# Substitution energy, maximum atomic spin moment and maximum gap near the Fermi level for chromium-doped crystals

This page gathers substitution energy, maximum atomic spin moment and maximum gap near the Fermi level for 9 chromium-doped crystals. None of these numbers are measured. They come from PBEsol calculations run in the unnamed plane-wave code.

| crystal | crystal structure | defect | substitution energy (eV) | max. spin moment of an atom (μB) | max. gap near the Fermi level (eV) |
|---|---|---|---|---|---|
| GeNi2O4 | spinel | Cr-doped, cell of 28 atoms | -1.949 | 2.468 | 0.456 |
| BiFeO3 | R3c | Cr-doped, cell of 40 atoms | -0.350 | 3.517 | 0.672 |
| ZnSnP2 | I-42d | Cr-doped, cell of 32 atoms | 1.125 | 1.937 | 0.324 |
| CdS | zinc blende | Cr-doped, cell of 32 atoms | 1.388 | 3.228 | 0.584 |
| Si | diamond | Cr-doped, cell of 54 atoms | 2.744 | 2.157 | 0.203 |
| SiC | P6_3mc | Cr-doped, cell of 48 atoms | 2.858 | 1.686 | 0.678 |
| MgO | rock salt | Cr-doped, cell of 54 atoms | 3.725 | 3.207 | 2.359 |
| PbTiO3 | P4mm | Cr-doped, cell of 40 atoms | 4.198 | 1.560 | 0.724 |
| Ta2O5 | Cmmm | Cr-doped, cell of 28 atoms | 4.696 | 0.828 | 0.859 |

On the whole, a larger maximum gap near the Fermi level goes with a higher substitution energy in this table. Expect some exceptions. An example that breaks the pattern: Cr-doped BiFeO3 (maximum gap near the Fermi level 0.672 eV, substitution energy -0.350 eV) and Cr-doped Si (maximum gap near the Fermi level 0.203 eV, substitution energy 2.744 eV). Although the maximum gap near the Fermi level of Cr-doped BiFeO3 is larger, its substitution energy is lower. The largest maximum gap near the Fermi level in the table belongs to Cr-doped MgO (2.359 eV). The smallest maximum gap near the Fermi level belongs to Cr-doped Si (0.203 eV). The maximum gap near the Fermi level of Cr-doped BiFeO3 (0.672 eV) is very close to that of Cr-doped SiC (0.678 eV). Their substitution energy, -0.350 eV and 2.858 eV, is clearly different. The mean maximum gap near the Fermi level is 1.014 eV for the 5 crystals that contain oxygen and 0.447 eV for all others. The defects are neutral, and their energies are for atoms exchanged with the pure elements.